**Surface energy, work function and mean nearest-neighbour distance of films that contain aluminium**

The table below lists the surface energy, work function and mean nearest-neighbour distance of 18 films that contain aluminium, which I calculated with PBEsol in the unnamed code.

\begin{tabular}{lrrrrr}
\hline
crystal & crystal structure & film & surface energy (J/m²) & work function (eV) & mean nearest-neighbour distance (Å) \\
\hline
AlCu8(110) & I4/mmm & 10.8 Å & 1.85 & 4.6 & 2.502 \\
LaTiAl4(11-20) & P6/mmm & 6.7 Å & 1.26 & 4.0 & 2.738 \\
Al5Ni2PtRu2(110) & P4/mmm & 4.3 Å & 2.04 & 4.9 & 2.484 \\
YAl4N5(100) & C2/m & 8.7 Å & 2.50 & 4.8 & 1.972 \\
Sc4AlInN6(010) & C2/m & 4.7 Å & 3.07 & 3.3 & 2.123 \\
AlWO4(010) & P2\_1/c & 6.8 Å & 1.15 & 4.6 & 1.847 \\
Al2CuRh(010) & C2/m & 8.6 Å & 1.82 & 4.3 & 2.503 \\
Al6CoNiCu2(11-20) & P3m1 & 4.0 Å & 1.71 & 4.6 & 2.409 \\
NbAl2Ni(100) & I-4m2 & 5.7 Å & 2.09 & 4.3 & 2.587 \\
Al4Ni3(001) & C2/m & 6.2 Å & 2.35 & 4.7 & 2.395 \\
Al2NiCu(110) & P4/mmm & 8.2 Å & 1.52 & 4.7 & 2.460 \\
GaAl3As4(11-20) & P-3m1 & 9.3 Å & 0.72 & 5.2 & 2.462 \\
Al3Cu2(11-20) & P-3m1 & 8.2 Å & 1.13 & 4.5 & 2.470 \\
Al4NiIr2Ru(10-10) & R-3m & 3.6 Å & 2.62 & 4.7 & 2.433 \\
Al3Cu(010) & C2/m & 8.4 Å & 1.12 & 4.1 & 2.587 \\
Al6CoNiRu4(010) & Cmmm & 18.5 Å & 2.47 & 4.9 & 2.513 \\
AlCu3Pt4(100) & I4/mmm & 7.9 Å & 2.14 & 5.1 & 2.563 \\
Al2Ru(10-10) & CdI2 type & 4.9 Å & 1.70 & 4.5 & 2.453 \\
\hline
\end{tabular}

Of all the crystals in the table, LaTiAl4(11-20) came out with the largest mean nearest-neighbour distance, 2.738 Å, while AlWO4(010) came out with the smallest mean nearest-neighbour distance, 1.847 Å. Plotting the mean nearest-neighbour distance against the surface energy for these crystals gave no clear pattern. With almost equal surface energy, 2.50 J/m² for YAl4N5(100) and 2.47 J/m² for Al6CoNiRu4(010), the two still differed clearly in mean nearest-neighbour distance, 1.972 Å against 2.513 Å.